Density and volume per atom across crystals of space group P4/mmm

Below are calculated values of the density and volume per atom for 7 crystals of space group P4/mmm. The method throughout was LDA, run in VASP 6.6.1. The column of mean atomic mass comes from the chemical formula, not from the calculations. With LDA, volumes generally run slightly below measured values and densities slightly above.

```
crystal     density (g/cm³)  mean atomic mass (u)  volume per atom (Å³)
SeS                    4.88                    56                18.875
ZrNbC2                 7.43                    52                11.638
Ba2CuHgO4              7.31                    75                17.106
BaSrHfSnO6             7.59                    62                13.525
TiTaCN                10.56                    64                10.018
TiTaAl2                7.48                    71                15.704
Cs2LiBiCl6             4.01                    69                28.764
```

Volume per atom and density broadly run against each other here: a larger volume per atom usually comes with a lower density. BaSrHfSnO6 goes against this: its volume per atom is larger than that of ZrNbC2 (13.525 Å³ against 11.638 Å³), yet its density is higher (7.59 g/cm³ against 7.43 g/cm³). For reference: density equals mean atomic mass over volume per atom, and u/Å³ times 1.6605 gives g/cm³. The largest volume per atom in the table belongs to Cs2LiBiCl6 (28.764 Å³), and the smallest to TiTaCN (10.018 Å³).